# Crystals that contain tantalum, with calculated densities of states near the Fermi level

The densities of states near the Fermi level listed here for 11 crystals that contain tantalum are calculated values. We obtained them with PBEsol in VASP 6.6.1. The atomic positions and cell shapes were taken from a prior relaxation with r2SCAN. Keep in mind that the mean atomic mass is fixed by the formula alone and is not a calculated result.

```
crystal	mean atomic mass (u)	DOS within 0.2 eV of the Fermi level (states/eV per atom)
TaNbN2 (Imm2)	75	0.07
TaVN2 (Imm2)	65	0.09
HfTa4C5 (Immm)	96	0.27
TaNbN2 (C2/m)	75	0.32
TaGe2 (P6_222)	109	0.38
ZrTa2NbN4 (Cmmm)	75	0.39
TaSi3Ge2C2 (Cmm2)	54	0.40
Ta2Se3 (P2_1/m)	120	0.43
Ta3GeSn2 (P3m1)	142	0.76
Ta2Ag (Cmmm)	157	0.91
Ta3Ge (Pm-3n)	154	1.09
```

As a rule, the density of states near the Fermi level is higher where the mean atomic mass is higher. This is a tendency, not a strict law. HfTa4C5 and TaSi3Ge2C2 go against this tendency. HfTa4C5 has the higher mean atomic mass of the two (96 u against 54 u), yet its density of states near the Fermi level (0.27 states/eV per atom) is lower than that of TaSi3Ge2C2 (0.40 states/eV per atom).